**Crystals of space group Pmn2_1 that contain silicon: calculated minimum optical phonon frequency, transverse speed of sound, density and Poisson's ratio**

Using SevenNet-0 calculations run in SevenNet, the minimum optical phonon frequency, transverse speed of sound, density and Poisson's ratio were determined for 13 crystals of space group Pmn2_1 that contain silicon. The results are shown below.

\begin{tabular}{lrrrr}
\hline
crystal & min. optical phonon at Γ (cm⁻¹) & transverse speed of sound (km/s) & density (g/cm³) & Poisson's ratio \\
\hline
NiRuSi2 & 97.05 & 2.78 & 6.871 & 0.3544 \\
CoRuSiGe & 78.15 & 2.48 & 8.029 & 0.3547 \\
HfNiSi2 & 83.77 & 2.24 & 8.617 & 0.3705 \\
IrRuSiGe & 69.01 & 2.05 & 11.140 & 0.3719 \\
TiCo2MoSi2 & 104.00 & 2.79 & 6.848 & 0.3854 \\
Mo2SiC & 64.56 & 2.51 & 7.450 & 0.3947 \\
CoPtSiGe & 55.88 & 1.79 & 10.345 & 0.3957 \\
Ti2Pd2SiGe & 69.94 & 2.10 & 7.353 & 0.3985 \\
Ni2SiGe & 91.53 & 2.11 & 7.017 & 0.4018 \\
PtIrSi2 & 34.34 & 1.66 & 12.271 & 0.4033 \\
Pd2SiGe & 62.25 & 1.74 & 8.293 & 0.4096 \\
NiPtSiGe & 52.19 & 1.62 & 10.136 & 0.4105 \\
PdPtSi2 & 42.60 & 1.72 & 9.742 & 0.4116 \\
\hline
\end{tabular}

Of the crystals listed, PtIrSi2 has the highest density (12.271 g/cm³), while the lowest density belongs to TiCo2MoSi2 (6.848 g/cm³). Sorting the crystals by density reveals a general tendency for the minimum optical phonon frequency to be lower where the density is higher. The trend does not hold for every pair. For HfNiSi2 the density is 8.617 g/cm³, higher than the 7.450 g/cm³ of Mo2SiC, but the minimum optical phonon frequency of HfNiSi2 is 83.77 cm⁻¹, which is higher than the 64.56 cm⁻¹ found for Mo2SiC.